### Computed band gaps for a set of crystals that contain sulfur

The table below lists the band gaps of 11 crystals that contain sulfur, calculated with PBEsol+D3 in GPAW. The crystal structures used in these calculations had previously been relaxed with PBEsol. The mean atomic mass given in the table is not a calculated quantity. It follows directly from the chemical formula.

```
crystal       structure  band gap (eV)  mean atomic mass (u)
Hg2TeS              R3m          0.000                140.21
CdTe4S           Pmn2_1          0.000                109.14
Cd2TeS              R3m          0.000                 96.12
Cd6TeSe4S          P3m1          0.000                 95.83
SnSeS                P1          1.365                 76.58
InS                Pnnm          0.836                 73.44
Zn6TeSe4S          P3m1          0.378                 72.32
MgGa2Se2S2           C2          2.193                 55.12
ZnS         zinc blende          2.077                 48.72
Na4CaCS           P-6m2          0.000                 25.16
Na3BS3             C2/c          2.461                 25.14
```

Na4CaCS and Na3BS3 have nearly the same mean atomic mass (25.16 u and 25.14 u), yet their band gap values differ clearly, at 0.000 eV against 2.461 eV. Crystals with a higher mean atomic mass tend to have a smaller band gap, although the trend is not without exceptions.

One departure from the trend concerns SnSeS and Na4CaCS. With 76.58 u against 25.16 u, SnSeS has the higher mean atomic mass, but its band gap (1.365 eV) is larger than that of Na4CaCS (0.000 eV). The mean band gap is 0.076 eV for the 5 entries that contain tellurium and 1.489 eV for all other entries.